Values of lattice parameter a and elastic constant C12 in crystals with the rock-salt structure that contain fluorine

All values in the table were calculated with PET-OMAD-S using UPET 0.3.1. They cover the lattice parameter a and elastic constant C12 of 6 crystals with the rock-salt structure that contain fluorine.

```
crystal   a (Å)  C12 (GPa)
KF       5.3091         14
CsF      5.9458         15
AgF      4.8821         65
LiF      4.0025         57
RbF      5.6122         13
NaF      4.6478         20
```

Lattice parameter a and elastic constant C12 mostly move in opposite directions in this set. The trend does not hold for CsF compared with KF. With a lattice parameter a of 5.9458 Å against 5.3091 Å, CsF still has the higher elastic constant C12, 15 GPa against 14 GPa. The highest elastic constant C12 belongs to AgF and the lowest elastic constant C12 to RbF. Within one group, the elastic constant C12 follows no monotonic course along the series LiF 57 GPa, NaF 20 GPa, KF 14 GPa, RbF 13 GPa, CsF 15 GPa.